### Band gaps across crystals that contain tin

Here we turn to 10 crystals that contain tin. Their band gaps, as calculated with PW91 in GPAW, are listed in the table that follows. All crystal structures had first been relaxed with r2SCAN, and the calculations were then carried out on those structures. The column for the mean atomic mass requires no calculation, as it is given by the formula of each crystal.

```
crystal,mean atomic mass (u),band gap (eV)
Si3Sn (P3m1),50.74,0.0
GeSnSe2 (Cm),87.32,0.3
Ti2SnPb3O9 (Cmmm),65.34,2.4
Sn4Te2SeS (Pm),105.13,0.6
SnO2 (Pbcn),50.24,1.4
Si3Sn4C (Pmm2),71.39,0.0
Rb2SnBr6 (Fm-3m),85.45,1.2
GeSn2Te2Se (P3m1),107.37,0.4
Si5Ge6Sn (Pm),57.91,0.3
Si14GeSn (P-4m2),36.53,0.3
```

Among the crystals, 4 contain silicon. Their band gap averages 0.1 eV, and that of the others averages 1.1 eV. In this table, the band gap and the mean atomic mass show no clear relation to each other.